On the density, mean nearest-neighbour distance and formation energy of crystals that contain gold

The following table gives the calculated density, mean nearest-neighbour distance and formation energy of 9 crystals that contain gold. The calculations were carried out with vdW-DF-C09 in SIESTA. The mean atomic mass given in the table is not a result of the calculations but follows directly from the formula.

```
crystal	density (g/cm³)	mean atomic mass (u)	mean nearest-neighbour distance (Å)	formation energy (eV/atom)
In3AuSb2Te2 (P-4m2)	6.24	130.0	2.8018	-0.035
Au2HgSnSe4 (I-42m)	7.68	128.6	2.6079	0.039
AuBiS2 (Amm2)	9.01	117.5	2.6548	-0.180
CoCuAuSn (P3m1)	10.93	109.5	2.4882	0.267
InAg7AuBi (Pm)	10.95	127.6	2.8597	0.059
LaAu (CsCl type)	11.17	167.9	3.1894	-0.660
InAg7AuPb (Pm)	11.34	127.4	2.8488	0.101
Ag9Au5 (P3m1)	13.61	139.7	2.8755	-0.023
VAu3 (Cu3Au type)	15.75	160.5	2.8812	0.118
```

A tendency is seen for the mean atomic mass to increase with the mean nearest-neighbour distance: crystals with a larger mean nearest-neighbour distance mostly show a higher mean atomic mass. Comparison of InAg7AuBi with In3AuSb2Te2 shows a departure from this pattern. The mean nearest-neighbour distance of InAg7AuBi is larger (2.8597 Å compared with 2.8018 Å), whereas its mean atomic mass is lower (127.6 u compared with 130.0 u).

A further exception is provided by InAg7AuPb and Au2HgSnSe4. The larger mean nearest-neighbour distance is found for InAg7AuPb (2.8488 Å against 2.6079 Å), yet its mean atomic mass of 127.4 u is lower than the 128.6 u obtained for Au2HgSnSe4. Although InAg7AuBi and VAu3 hardly differ in the mean nearest-neighbour distance, at 2.8597 Å and 2.8812 Å, a clear difference is seen in the mean atomic mass, at 127.6 u and 160.5 u.